Listed here are 15 crystals of space group Amm2 that contain oxygen together with their mean nearest-neighbour distance, minimum direct gap and formation energy, each calculated with LDA in VASP.

| crystal | mean nearest-neighbour distance (Å) | minimum direct gap (eV) | formation energy (eV/atom) |
|---|---|---|---|
| ScVPb2O6 | 1.94 | 2.0 | −2.514 |
| NbTlPb2O6 | 2.02 | 1.9 | −1.854 |
| SrZr2PbO6 | 2.11 | 3.7 | −3.246 |
| KZr2AlO6 | 1.95 | 3.4 | −3.137 |
| BaHf2PbO6 | 2.14 | 3.9 | −3.371 |
| Ba2TiPbO6 | 2.12 | 1.4 | −2.772 |
| Hf3TiO8 | 1.99 | 2.8 | −3.801 |
| Sr2HfPbO6 | 2.15 | 1.6 | −2.876 |
| SrHf2SnO6 | 2.08 | 3.4 | −3.327 |
| Sr3ZrHfTiO9 | 2.10 | 2.9 | −3.671 |
| GeSnO3 | 1.95 | 2.8 | −1.580 |
| Sr2TiSnO6 | 2.08 | 2.8 | −3.089 |
| KHf2AlO6 | 1.94 | 3.3 | −3.196 |
| Mg3Zn5O8 | 1.95 | 1.5 | −2.189 |
| BaZr2PbO6 | 2.15 | 3.7 | −3.256 |

In most cases, a crystal with a higher formation energy has a smaller minimum direct gap. SrZr2PbO6 and Hf3TiO8 run against this tendency. SrZr2PbO6 has the higher formation energy of the two (−3.246 eV/atom against −3.801 eV/atom), yet its minimum direct gap is larger (3.7 eV against 2.8 eV). The mean minimum direct gap is 3.4 eV among the 4 crystals that contain zirconium and 2.5 eV among those that do not.